Values for minimum optical phonon frequency and bulk modulus of 9 crystals of space group Cm come from PET-OMat-S calculations run in UPET 0.3.1.

```json
[
  {"crystal": "Be3Cd3SeS5", "min. optical phonon at Γ (cm⁻¹)": 39.74, "bulk modulus (GPa)": 64},
  {"crystal": "BeCdSeS", "min. optical phonon at Γ (cm⁻¹)": 43.08, "bulk modulus (GPa)": 61},
  {"crystal": "Al4GaSb5", "min. optical phonon at Γ (cm⁻¹)": 55.37, "bulk modulus (GPa)": 49},
  {"crystal": "Y2Sc3InP6", "min. optical phonon at Γ (cm⁻¹)": 57.90, "bulk modulus (GPa)": 85},
  {"crystal": "Ca4LiGaAs4", "min. optical phonon at Γ (cm⁻¹)": 78.55, "bulk modulus (GPa)": 41},
  {"crystal": "CrW2MoN4", "min. optical phonon at Γ (cm⁻¹)": 93.66, "bulk modulus (GPa)": 341},
  {"crystal": "HfTaSi8C10", "min. optical phonon at Γ (cm⁻¹)": 122.58, "bulk modulus (GPa)": 193},
  {"crystal": "Ta2CrW3C6", "min. optical phonon at Γ (cm⁻¹)": 128.64, "bulk modulus (GPa)": 336},
  {"crystal": "FeCoB", "min. optical phonon at Γ (cm⁻¹)": 156.86, "bulk modulus (GPa)": 241}
]
```

Crystals with a higher minimum optical phonon frequency mostly have a higher bulk modulus too. Ca4LiGaAs4 and Be3Cd3SeS5 go against this: Ca4LiGaAs4 has the higher minimum optical phonon frequency (78.55 cm⁻¹ vs 39.74 cm⁻¹), yet its bulk modulus is lower (41 GPa vs 64 GPa). The minimum optical phonon frequency ranges from 39.74 cm⁻¹ for Be3Cd3SeS5 to 156.86 cm⁻¹ for FeCoB.